Calculated change in volume per atom, distance to the site's neighbours and density of states near the Fermi level of tungsten-doped crystals

This table holds the change in volume per atom, distance to the site's neighbours and density of states near the Fermi level that I calculated for 15 tungsten-doped crystals. The calculations were done with PBEsol in the unnamed code.

```json
[
  {"crystal": "GaMo2C", "crystal structure": "P6_3/mmc", "defect": "W-doped, cell of 32 atoms", "change in volume (%)": 0.05, "mean distance to neighbours (Å)": 2.094, "DOS within 0.4 eV of the Fermi level (states/eV per atom)": 0.577},
  {"crystal": "Co3Mo", "crystal structure": "P6_3/mmc", "defect": "W-doped, cell of 24 atoms", "change in volume (%)": 0.11, "mean distance to neighbours (Å)": 2.518, "DOS within 0.4 eV of the Fermi level (states/eV per atom)": 0.894},
  {"crystal": "Ta2GaC", "crystal structure": "P6_3/mmc", "defect": "W-doped, cell of 32 atoms", "change in volume (%)": -0.39, "mean distance to neighbours (Å)": 2.133, "DOS within 0.4 eV of the Fermi level (states/eV per atom)": 0.361},
  {"crystal": "Mo3Ge", "crystal structure": "Pm-3n", "defect": "W-doped, cell of 32 atoms", "change in volume (%)": 0.10, "mean distance to neighbours (Å)": 2.853, "DOS within 0.4 eV of the Fermi level (states/eV per atom)": 0.500},
  {"crystal": "RuMo", "crystal structure": "WC type", "defect": "W-doped, cell of 36 atoms", "change in volume (%)": 0.08, "mean distance to neighbours (Å)": 2.727, "DOS within 0.4 eV of the Fermi level (states/eV per atom)": 0.935},
  {"crystal": "Nb2N", "crystal structure": "P-31m", "defect": "W-doped, cell of 27 atoms", "change in volume (%)": -0.53, "mean distance to neighbours (Å)": 2.110, "DOS within 0.4 eV of the Fermi level (states/eV per atom)": 0.450},
  {"crystal": "Hf2Ti2NbN5", "crystal structure": "R3m", "defect": "W-doped, cell of 40 atoms", "change in volume (%)": -0.30, "mean distance to neighbours (Å)": 2.193, "DOS within 0.4 eV of the Fermi level (states/eV per atom)": 0.381},
  {"crystal": "ZrPd7As2", "crystal structure": "I4/mmm", "defect": "W-doped, cell of 50 atoms", "change in volume (%)": -0.43, "mean distance to neighbours (Å)": 2.756, "DOS within 0.4 eV of the Fermi level (states/eV per atom)": 0.495},
  {"crystal": "TaV2", "crystal structure": "cubic Laves", "defect": "W-doped, cell of 24 atoms", "change in volume (%)": -0.69, "mean distance to neighbours (Å)": 2.936, "DOS within 0.4 eV of the Fermi level (states/eV per atom)": 1.250},
  {"crystal": "NbN", "crystal structure": "WC type", "defect": "W-doped, cell of 36 atoms", "change in volume (%)": -0.39, "mean distance to neighbours (Å)": 2.181, "DOS within 0.4 eV of the Fermi level (states/eV per atom)": 0.100},
  {"crystal": "Nb4O5", "crystal structure": "P4_2/nmc", "defect": "W-doped, cell of 36 atoms", "change in volume (%)": -0.43, "mean distance to neighbours (Å)": 2.100, "DOS within 0.4 eV of the Fermi level (states/eV per atom)": 0.285},
  {"crystal": "VIr3", "crystal structure": "Cu3Au type", "defect": "W-doped, cell of 32 atoms", "change in volume (%)": 0.66, "mean distance to neighbours (Å)": 2.701, "DOS within 0.4 eV of the Fermi level (states/eV per atom)": 0.671},
  {"crystal": "TaCo3", "crystal structure": "Cu3Au type", "defect": "W-doped, cell of 32 atoms", "change in volume (%)": -0.43, "mean distance to neighbours (Å)": 2.509, "DOS within 0.4 eV of the Fermi level (states/eV per atom)": 1.027},
  {"crystal": "TiB", "crystal structure": "Pnma", "defect": "W-doped, cell of 32 atoms", "change in volume (%)": -0.49, "mean distance to neighbours (Å)": 2.354, "DOS within 0.4 eV of the Fermi level (states/eV per atom)": 0.487},
  {"crystal": "TaNb2Co3", "crystal structure": "P4/mmm", "defect": "W-doped, cell of 24 atoms", "change in volume (%)": -0.64, "mean distance to neighbours (Å)": 2.599, "DOS within 0.4 eV of the Fermi level (states/eV per atom)": 1.171}
]
```

I find the largest change in volume per atom for W-doped VIr3 (0.66 %) and the smallest for W-doped TaV2 (−0.69 %). I see no clear relation between the change in volume per atom and the density of states near the Fermi level in this table. The mean change in volume per atom is 0.09 % for the 4 crystals that contain molybdenum and −0.37 % for those that do not.